### Debye temperature, Poisson's ratio and elastic constant C33 for a set of crystals of space group R3m

This table contains the Debye temperature, Poisson's ratio and elastic constant C33 of 12 crystals of space group R3m. All values were obtained from calculations with PET-MAD-S 1.6 in UPET 0.3.1.

```
crystal      elastic Debye temperature (K)  Poisson's ratio  C33 (GPa)
ZrGe2N4                              554.2            0.312        295
ZnCd3Te3Se                           166.0            0.349         75
Zn5Cd2Te7                            201.2            0.301         87
In4As2PN                             259.6            0.319        139
Ge4Sn2Pb3C                           200.3            0.312         98
ZrMoCN                               581.6            0.302        416
AlGa4N5                              670.6            0.252        416
HfTiSiN                              466.7            0.262        332
Ga4SbAs2P                            320.2            0.237        134
Hf4SeS7                              258.1            0.234         99
Al5In2As5P2                          348.2            0.269        138
NbVSiC                               558.5            0.294        327
```

On the whole, the Debye temperature is higher where the elastic constant C33 is higher. The tendency does not hold for In4As2PN and Ga4SbAs2P. The elastic constant C33 is 139 GPa for In4As2PN and 134 GPa for Ga4SbAs2P, but the Debye temperature of In4As2PN, 259.6 K, is lower than the 320.2 K of Ga4SbAs2P.